Minimum direct gaps were calculated for 11 crystals that contain aluminium with HSEsol in the unnamed plane-wave code and are collected below. Input structures: relaxed with PBEsol. The mean atomic mass needs no calculation and is given from the formula.

```
crystal      structure  minimum direct gap (eV)  mean atomic mass (u)
Al2GaIn2Sb5        R3m                     0.60                 96.21
AlIn3N4           P3m1                     1.21                 53.43
AlGaCu2Se4         I-4                     1.68                 67.46
Y3AlN4            R-3m                     2.09                 43.72
Al2InAsP2           Cm                     2.29                 50.94
GaAlP2             R3m                     2.69                 39.66
Sc2AlN3          P-3m1                     2.97                 26.49
LaY2AlO6          P3m1                     4.72                 43.97
AlGaO3              Cm                     5.09                 28.94
YAlO3             R-3c                     6.78                 32.78
AlBO3             R-3c                     7.93                 17.16
```

- The largest minimum direct gap belongs to AlBO3 (7.93 eV) and the smallest to Al2GaIn2Sb5 (0.60 eV).
- Crystals with a higher mean atomic mass mostly have a smaller minimum direct gap.
- LaY2AlO6 and GaAlP2 go against the trend. Mean atomic mass: 43.97 u and 39.66 u. Minimum direct gap: 4.72 eV and 2.69 eV, so the minimum direct gap of LaY2AlO6 is larger.